Computed band gaps for crystals that contain indium

For 18 crystals that contain indium, the table lists band gaps. These are calculated values, obtained with BLYP in Quantum ESPRESSO. These calculations start from structures relaxed earlier with PBEsol. I worked out the mean atomic mass from each formula, so it isn't a product of the calculations.

| crystal | structure | mean atomic mass (u) | band gap (eV) |
|---|---|---|---|
| InAgO2 | R-3m | 64 | 0.364 |
| Sc2Al3InN6 | P31m | 31 | 2.841 |
| ZnIn2S4 | P-42m | 60 | 1.514 |
| In2AgSn2 | Fmm2 | 115 | 0.000 |
| LiIn4F5 | R-3m | 56 | 0.000 |
| InTlP2 | R3m | 95 | 0.000 |
| Al2GaInN4 | P3m1 | 37 | 1.378 |
| InAuO2 | R-3m | 86 | 0.000 |
| ScInN2 | R-3m | 47 | 1.989 |
| In2Cu | I4/mcm | 98 | 0.000 |
| InAg | P-3m1 | 111 | 0.000 |
| ScInO3 | C2/m | 42 | 3.038 |
| ZnIn2Se2S2 | Cmm2 | 74 | 1.024 |
| ScAl2In3N6 | Cm | 44 | 1.324 |
| Al2In3Sb4P | R3m | 92 | 0.000 |
| In2CdS4 | spinel | 67 | 1.197 |
| InCo2As | P2_1 | 77 | 0.000 |
| ScAl3In2N6 | P31m | 37 | 2.307 |

In most cases a higher mean atomic mass goes with a smaller band gap, although there are exceptions. The trend breaks down for ZnIn2Se2S2 and LiIn4F5. Although ZnIn2Se2S2 has the higher mean atomic mass of the two (74 u and 56 u), its band gap is larger than that of LiIn4F5 (1.024 eV and 0.000 eV).